### Calculated band gap, density of states near the Fermi level, work function and surface energy of films that contain antimony

For 7 films that contain antimony, the band gap, density of states near the Fermi level, work function and surface energy come from calculations with PBE in Quantum ESPRESSO 7.5. The table collects them.

```json
[
  {"crystal": "Ru2SbP(010)", "crystal structure": "Pmn2_1", "film": "6.5 Å", "band gap (eV)": 0.0, "DOS within 0.2 eV of the Fermi level (states/eV per atom)": 0.84, "work function (eV)": 4.324, "surface energy (J/m²)": 1.3},
  {"crystal": "HfNi2Sb(10-10)", "crystal structure": "P6_3/mmc", "film": "11.0 Å", "band gap (eV)": 0.0, "DOS within 0.2 eV of the Fermi level (states/eV per atom)": 0.65, "work function (eV)": 3.807, "surface energy (J/m²)": 2.0},
  {"crystal": "GaSb(110)", "crystal structure": "P4/mmm", "film": "11.6 Å", "band gap (eV)": 0.0, "DOS within 0.2 eV of the Fermi level (states/eV per atom)": 0.46, "work function (eV)": 4.347, "surface energy (J/m²)": 0.3},
  {"crystal": "SnSb(100)", "crystal structure": "I-4m2", "film": "6.1 Å", "band gap (eV)": 0.0, "DOS within 0.2 eV of the Fermi level (states/eV per atom)": 0.51, "work function (eV)": 3.880, "surface energy (J/m²)": 0.2},
  {"crystal": "InNi2Sb(100)", "crystal structure": "Pmn2_1", "film": "5.7 Å", "band gap (eV)": 0.0, "DOS within 0.2 eV of the Fermi level (states/eV per atom)": 0.68, "work function (eV)": 4.502, "surface energy (J/m²)": 1.1},
  {"crystal": "Al2Ni3Sb2(010)", "crystal structure": "Cm", "film": "5.9 Å", "band gap (eV)": 0.0, "DOS within 0.2 eV of the Fermi level (states/eV per atom)": 0.59, "work function (eV)": 4.665, "surface energy (J/m²)": 1.1},
  {"crystal": "TiGaSb(100)", "crystal structure": "Fdd2", "film": "4.0 Å", "band gap (eV)": 0.0, "DOS within 0.2 eV of the Fermi level (states/eV per atom)": 0.62, "work function (eV)": 4.434, "surface energy (J/m²)": 1.0}
]
```

In general, a higher density of states near the Fermi level goes with a higher surface energy. Compare Ru2SbP(010) with HfNi2Sb(10-10). The density of states near the Fermi level is 0.84 states/eV per atom for Ru2SbP(010) and 0.65 states/eV per atom for HfNi2Sb(10-10). The surface energy is 1.3 J/m² for Ru2SbP(010) and 2.0 J/m² for HfNi2Sb(10-10), so it is lower for the crystal with the higher density of states near the Fermi level.